For 8 sheets that contain bismuth, the density of states near the Fermi level and work function were calculated with PBE+D3(BJ) in GPAW and are given in the table.

| crystal | form | DOS within 0.2 eV of the Fermi level (states/eV per atom) | work function (eV) |
|---|---|---|---|
| Bi3N4 | single layer | 0.622 | 6.25 |
| TaBiSe2S2 | 2 layers | 0.231 | 5.55 |
| TaBiSe4 | 2 layers | 0.268 | 5.47 |
| Sc2Bi2As3I3 | 2 layers | 0.161 | 4.98 |
| In2BiSb | single layer | 0.236 | 4.44 |
| PdBi2 | 2 layers | 0.487 | 3.80 |
| NbBiCl | 2 layers | 0.554 | 3.77 |
| NiBBiN | 2 layers | 0.235 | 3.48 |

Within this table, the density of states near the Fermi level cannot be read from the work function. The largest work function in the table belongs to Bi3N4, at 6.25 eV, and the smallest to NiBBiN, at 3.48 eV.